Table 1 lists the elastic constant C44, elastic constant C13, shear modulus and volume per atom of 9 crystals of space group P3m1, calculated at the PBE+D3(BJ) level with VASP.

| crystal | C44 (GPa) | C13 (GPa) | shear modulus (GPa) | volume per atom (Å³) |
|---|---|---|---|---|
| ZnSnS3 | 7 | 7 | 18 | 22.214 |
| Ca2I3Br | 5 | 8 | 8 | 37.538 |
| Sn2I3Br | 6 | 9 | 7 | 38.692 |
| ZrHfSeS3 | 13 | 9 | 28 | 22.302 |
| Sc2Te2ICl | 10 | 11 | 15 | 29.554 |
| W2SeS3 | 22 | 11 | 49 | 17.987 |
| HfTeSe | 16 | 12 | 24 | 26.470 |
| In4SeS3 | 10 | 13 | 16 | 27.122 |
| PtPBr | 8 | 23 | 16 | 21.005 |

A higher shear modulus mostly goes together with a smaller volume per atom. Exceptions do occur. HfTeSe has a higher shear modulus than PtPBr (24 GPa against 16 GPa), yet its volume per atom is larger (26.470 Å³ against 21.005 Å³).

At 38.692 Å³, the volume per atom of Sn2I3Br is the largest in the table. That of W2SeS3, 17.987 Å³, is the smallest. Averaged over the 3 crystals that contain iodine, the volume per atom is 35.261 Å³. The remaining ones average 22.850 Å³.